## Surface energy, minimum direct gap, ionisation energy and electron affinity of films with (100) faces

Below are surface energy, minimum direct gap, ionisation energy and electron affinity for 9 films with (100) faces. They come from calculations with r2SCAN, carried out in the unnamed plane-wave code.

| crystal | crystal structure | film | surface energy (J/m²) | minimum direct gap (eV) | ionisation energy (eV) | electron affinity (eV) |
|---|---|---|---|---|---|---|
| Ag2S(100) | P4_32_12 | 4.5 Å | 0.428 | 0.801 | 5.1 | 4.3 |
| Ba2HfSe4(100) | I4/mmm | 12.8 Å | 0.443 | 1.254 | 4.6 | 3.6 |
| CuAsS(100) | Pnma | 11.3 Å | 0.462 | 0.395 | 4.4 | 4.1 |
| Sr2ZrTiO6(100) | I4/m | 5.7 Å | 1.081 | 4.055 | 5.7 | 1.6 |
| ZrO2(100) | P4_2/nmc | 16.3 Å | 1.437 | 3.970 | 5.8 | 1.9 |
| ThAgPO(100) | P4/nmm | 7.9 Å | 1.455 | 0.302 | 3.3 | 3.0 |
| HfO2(100) | P4_2/nmc | 8.8 Å | 1.717 | 3.833 | 5.3 | 1.6 |
| Ca2PtO4(100) | Pbam | 8.6 Å | 2.032 | 0.755 | 4.3 | 3.7 |
| YAl2N3(100) | P2_1/m | 11.1 Å | 2.893 | 0.375 | 2.8 | 2.6 |

ZrO2(100) has the highest ionisation energy here, at 5.8 eV, and YAl2N3(100) the lowest, at 2.8 eV. Crystals with a higher ionisation energy tend to have a larger minimum direct gap as well, though not in every case. Ag2S(100) and Ba2HfSe4(100) go against this tendency. Ag2S(100) has the higher ionisation energy (5.1 eV against 4.6 eV), yet its minimum direct gap is smaller (0.801 eV against 1.254 eV).